Below are the surface energy, ionisation energy and mean nearest-neighbour distance of 14 films with (110) faces that contain oxygen, each calculated with PBE using VASP.

\begin{tabular}{lrrrrr}
\hline
crystal & crystal structure & film & surface energy (J/m²) & ionisation energy (eV) & mean nearest-neighbour distance (Å) \\
\hline
LaOF(110) & half-Heusler & 6.1 Å & 0.72 & 4.462 & 2.42 \\
Si2N2O(110) & Cmc2\_1 & 18.9 Å & 1.81 & 6.696 & 1.67 \\
Na2HgO2(110) & I4/mmm & 9.8 Å & 0.22 & 4.819 & 2.15 \\
SrCO3(110) & Pnma & 8.4 Å & 0.59 & 5.308 & 1.52 \\
ZnHgO2(110) & Cmmm & 18.3 Å & 0.23 & 5.697 & 2.04 \\
Mg3ZnO4(110) & P4/mmm & 4.3 Å & 0.80 & 4.929 & 2.12 \\
Ba2CaMoO6(110) & Fm-3m & 12.0 Å & 0.80 & 4.930 & 2.13 \\
GeSnO4(110) & I4\_1md & 7.0 Å & 0.82 & 7.993 & 1.91 \\
YNbO4(110) & C2/c & 4.8 Å & 0.90 & 6.200 & 1.93 \\
MgZnO2(110) & P4/mmm & 4.3 Å & 0.71 & 4.658 & 2.13 \\
BaO(110) & rock salt & 11.9 Å & 0.67 & 2.685 & 2.57 \\
SiO2(110) & C222\_1 & 8.8 Å & 1.54 & 7.139 & 1.61 \\
ZnBeO2(110) & I-42d & 6.1 Å & 1.02 & 6.214 & 1.68 \\
GdO(110) & zinc blende & 7.6 Å & 0.43 & 2.889 & 2.22 \\
\hline
\end{tabular}

On the whole, a larger mean nearest-neighbour distance mostly comes with a lower ionisation energy here. I note an exception in GeSnO4(110) and SrCO3(110). The mean nearest-neighbour distance is 1.91 Å for GeSnO4(110) and 1.52 Å for SrCO3(110), and the ionisation energy is 7.993 eV and 5.308 eV, so the ionisation energy of GeSnO4(110) is higher. BaO(110) has the largest mean nearest-neighbour distance here (2.57 Å), while SrCO3(110) has the smallest (1.52 Å).